The table lists the Fermi velocity and density of 8 crystals of two elements, calculated with PBE in GPAW. The mean atomic mass listed in the table is obtained from the formula and does not depend on the calculations.

```
crystal,structure,mean Fermi velocity (×10⁵ m/s),mean atomic mass (u),density (g/cm³)
Zn3Ga,Immm,12.976,66.5,6.7
MgIn,P4/mmm,12.552,69.6,5.0
AlPd,CsCl type,10.396,66.7,7.6
Ag3Ge,Cu3Au type,9.984,99.1,9.2
AlAg,C2/m,9.308,67.4,6.6
AgSn2,P6/mmm,9.182,115.1,7.7
SnPb3,R3m,7.297,185.1,7.4
CoTe,NiAs type,3.614,93.3,8.9
```

With 12.976 ×10⁵ m/s, Zn3Ga has the highest Fermi velocity of all entries, whereas the Fermi velocity of CoTe, 3.614 ×10⁵ m/s, is the lowest. A higher mean atomic mass is, for most entries, accompanied by a lower Fermi velocity. AgSn2 and CoTe run counter to this tendency. With 115.1 u, AgSn2 has a higher mean atomic mass than CoTe with 93.3 u, but a higher Fermi velocity: 9.182 ×10⁵ m/s compared with 3.614 ×10⁵ m/s.